### Calculated effective electron mass and minimum direct gap across crystals that contain hafnium

We computed effective electron mass and minimum direct gap with LDA in SIESTA 5.4.2 for 17 crystals that contain hafnium, and the table gives the results. The geometries come from an earlier relaxation with PBEsol. The mean atomic mass in the table is not a calculated result: it follows directly from the chemical formula.

| crystal | structure | electron mass (mₑ) | mean atomic mass (u) | minimum direct gap (eV) |
|---|---|---|---|---|
| HfSiO4 | Fmmm | 1.14 | 45.1 | 4.53 |
| BaHf2PbO6 | P4/mmm | 0.85 | 79.8 | 3.50 |
| ZrHf3O8 | P-42m | 0.82 | 62.9 | 4.35 |
| Zr3Hf2O10 | C2/m | 0.81 | 52.7 | 3.60 |
| Zr2HfO6 | P-3m1 | 0.81 | 50.8 | 3.62 |
| Hf3SnO8 | P-43m | 0.79 | 65.2 | 3.96 |
| ZrHfO4 | I4_1/a | 0.77 | 55.6 | 4.15 |
| ZrHfO4 | Pmmm | 0.73 | 55.6 | 3.44 |
| HfGeO3 | P4mm | 0.56 | 59.8 | 2.38 |
| SrHfAl2O6 | P4/mmm | 0.54 | 41.6 | 2.71 |
| ZrHfGe2O8 | I-4m2 | 0.51 | 45.2 | 4.10 |
| HfSnPb2O6 | P4mm | 0.39 | 80.8 | 2.54 |
| ZrHfPb2O6 | P4mm | 0.32 | 78.0 | 2.35 |
| HfZn2SnO6 | R3 | 0.29 | 52.4 | 2.76 |
| HfGe2SnO8 | Cmm2 | 0.27 | 47.5 | 1.55 |
| HfSn2O6 | P-3m1 | 0.26 | 56.9 | 2.19 |
| Mg2ZrHfO6 | P4/mmm | 0.24 | 41.4 | 1.08 |

If you compare crystals two at a time, the one with the larger effective electron mass mostly also has the larger minimum direct gap. The tendency does not hold for BaHf2PbO6 and ZrHfO4 (I4_1/a). The effective electron mass is 0.85 mₑ for BaHf2PbO6 and 0.77 mₑ for ZrHfO4 (I4_1/a), while the minimum direct gap is 3.50 eV and 4.15 eV respectively, so the minimum direct gap of BaHf2PbO6 is smaller. The minimum direct gap runs from 1.08 eV for Mg2ZrHfO6 up to 4.53 eV for HfSiO4.